# Table of band gap, work function and surface energy for films that contain selenium

For 9 films that contain selenium, the band gap, work function and surface energy were calculated with PBEsol using Quantum ESPRESSO, and the results are given below.

| crystal | crystal structure | film | band gap (eV) | work function (eV) | surface energy (J/m²) |
|---|---|---|---|---|---|
| PdSe2(001) | Pa-3 | 9.5 Å | 0.00 | 4.8 | 0.350 |
| TeSe(100) | C2 | 11.1 Å | 0.00 | 5.2 | 0.459 |
| PtTeSe(11-20) | P3m1 | 7.8 Å | 0.00 | 5.1 | 1.005 |
| VSbSe4(110) | Imma | 5.2 Å | 0.00 | 4.8 | 0.239 |
| VSe(11-20) | NiAs type | 5.5 Å | 0.00 | 4.4 | 0.769 |
| Cu2GeSe3(010) | Cc | 5.9 Å | 0.00 | 5.3 | 0.370 |
| LiNiSeS(11-20) | P3m1 | 5.2 Å | 0.00 | 4.8 | 0.711 |
| PdSeS(010) | P2_12_12_1 | 11.5 Å | 0.00 | 4.6 | 0.656 |
| CuSe2(100) | Pnnm | 7.5 Å | 0.00 | 5.0 | 0.585 |

Among the listed crystals, the surface energy of PtTeSe(11-20) is highest and that of VSbSe4(110) is lowest, with 1.005 J/m² and 0.239 J/m² respectively. No clear relation between the work function and the surface energy is seen in this table.